This table holds band gap and effective hole mass for 12 crystals of two elements. The calculations used PBE+D3(BJ) as implemented in VASP. Unlike the other columns, the mean atomic mass follows directly from the formula.

| crystal | mean atomic mass (u) | band gap (eV) | hole mass (mₑ) |
|---|---|---|---|
| SeF4 (P2_12_12_1) | 31 | 4.080 | 1.4 |
| SeCl4 (P2_12_12_1) | 44 | 2.312 | 3.0 |
| Li2As3 (C2/m) | 48 | 0.507 | 0.5 |
| SnO2 (rutile) | 50 | 0.788 | 1.4 |
| GeP (C2/m) | 52 | 0.331 | 0.2 |
| BeBr2 (Ibam) | 56 | 5.337 | 2.5 |
| Se5S (C2) | 71 | 0.681 | 0.3 |
| InS (P-6m2) | 73 | 0.748 | 0.2 |
| BiCl3 (P-31m) | 79 | 3.050 | 1.3 |
| SeBr4 (P2_12_12_1) | 80 | 1.475 | 2.7 |
| Bi2S3 (Pnma) | 103 | 1.212 | 1.6 |
| CdI2 (CdI2 type) | 122 | 2.273 | 0.7 |

Going down the group, the effective hole mass goes up and down: SeF4 1.4 mₑ, SeCl4 3.0 mₑ, SeBr4 2.7 mₑ. Where the effective hole mass is larger, the band gap is usually larger too. SeBr4 and SeF4 break the trend. With 2.7 mₑ, the effective hole mass of SeBr4 is larger than the 1.4 mₑ of SeF4. The band gap of SeBr4 is smaller, though: 1.475 eV against 4.080 eV. Band gaps calculated with PBE+D3(BJ) tend to be smaller than measured ones.